For 14 crystals of space group P-4m2, we collect here the density and volume per atom as calculated with PET-OMAD-S using UPET. Only the mean atomic mass is not computed here. It is fixed by the formula of each crystal.

```json
[
  {"crystal": "Si5C3", "density (g/cm³)": 3.01, "mean atomic mass (u)": 22.1, "volume per atom (Å³)": 12.19},
  {"crystal": "HfSi5Ge6", "density (g/cm³)": 4.70, "mean atomic mass (u)": 62.9, "volume per atom (Å³)": 22.20},
  {"crystal": "YInAs2N4", "density (g/cm³)": 6.60, "mean atomic mass (u)": 51.2, "volume per atom (Å³)": 12.87},
  {"crystal": "Pb2TeSe", "density (g/cm³)": 6.10, "mean atomic mass (u)": 155.2, "volume per atom (Å³)": 42.29},
  {"crystal": "ZnBeTe2", "density (g/cm³)": 5.48, "mean atomic mass (u)": 82.4, "volume per atom (Å³)": 24.96},
  {"crystal": "HfAlTlBi2", "density (g/cm³)": 8.88, "mean atomic mass (u)": 165.6, "volume per atom (Å³)": 30.96},
  {"crystal": "BaSr3Ca2Mo2O12", "density (g/cm³)": 5.12, "mean atomic mass (u)": 43.2, "volume per atom (Å³)": 14.03},
  {"crystal": "GaAlP2", "density (g/cm³)": 3.25, "mean atomic mass (u)": 39.7, "volume per atom (Å³)": 20.29},
  {"crystal": "TaW7", "density (g/cm³)": 18.84, "mean atomic mass (u)": 183.5, "volume per atom (Å³)": 16.17},
  {"crystal": "ScInCdC2", "density (g/cm³)": 5.81, "mean atomic mass (u)": 59.2, "volume per atom (Å³)": 16.92},
  {"crystal": "HfTiNi2Sn2", "density (g/cm³)": 9.12, "mean atomic mass (u)": 96.9, "volume per atom (Å³)": 17.65},
  {"crystal": "AlIn5P6", "density (g/cm³)": 4.45, "mean atomic mass (u)": 65.6, "volume per atom (Å³)": 24.49},
  {"crystal": "GeSn2C", "density (g/cm³)": 6.18, "mean atomic mass (u)": 80.5, "volume per atom (Å³)": 21.63},
  {"crystal": "Hg2TeS", "density (g/cm³)": 7.81, "mean atomic mass (u)": 140.2, "volume per atom (Å³)": 29.79}
]
```

Broadly, crystals with a higher density also tend to have a higher mean atomic mass. YInAs2N4 does not fit this tendency: its density is higher than that of ZnBeTe2 (6.60 g/cm³ against 5.48 g/cm³), yet its mean atomic mass is lower (51.2 u against 82.4 u). Density is mean atomic mass divided by volume per atom, so ZnBeTe2 can be less dense than YInAs2N4 despite its heavier atoms. Those atoms simply take up more room, at 24.96 Å³ per atom compared with 12.87 Å³. A close match in density does not guarantee a similar mean atomic mass. For Pb2TeSe and GeSn2C, the density is 6.10 g/cm³ and 6.18 g/cm³, while the mean atomic mass is 155.2 u and 80.5 u. The highest density in the table belongs to TaW7 (18.84 g/cm³), and the lowest to Si5C3 (3.01 g/cm³).